The density and volume per atom in the following table were computed in UPET with PET-MAD-S 1.6, for 10 crystals that contain magnesium. I added the mean atomic mass for comparison. It comes from the formula, not from the calculations.

```
crystal,structure,mean atomic mass (u),density (g/cm³),volume per atom (Å³)
MgSiO3,Pnma,20.1,4.10,8.12
Li2MgZrO4,I-4m2,24.2,4.04,9.94
Mg3Al2O6,R3m,20.3,3.22,10.45
Mg2SiGeN4,Pc,25.7,3.81,11.18
MgZn5O6,P3m1,37.3,5.24,11.80
Li2MgIn,Heusler,38.3,3.43,18.52
MgScAg2,P4/mmm,71.3,6.13,19.31
MgZn2CdS4,Pm,49.5,3.79,21.65
Mg5AlIn,C2/m,37.6,2.84,21.99
Mg5TeS4,I-4m2,37.7,2.55,24.60
```

On the whole, the mean atomic mass tends to be higher where the volume per atom is larger. Compare Mg5TeS4 and MgScAg2: the volume per atom is larger for Mg5TeS4 (24.60 Å³, against 19.31 Å³), but the mean atomic mass is lower (37.7 u, against 71.3 u). The same happens with Mg5AlIn and Li2MgIn. Although Mg5AlIn has a larger volume per atom than Li2MgIn (21.99 Å³ versus 18.52 Å³), it has a mean atomic mass of 37.6 u, which is lower than the 38.3 u found for Li2MgIn. Of all the crystals here, Mg5TeS4 has the largest volume per atom (24.60 Å³), while MgSiO3 has the smallest (8.12 Å³).

One limitation is that calculations of this kind can't tell whether all these crystals can be made. Some of them have only been described on paper.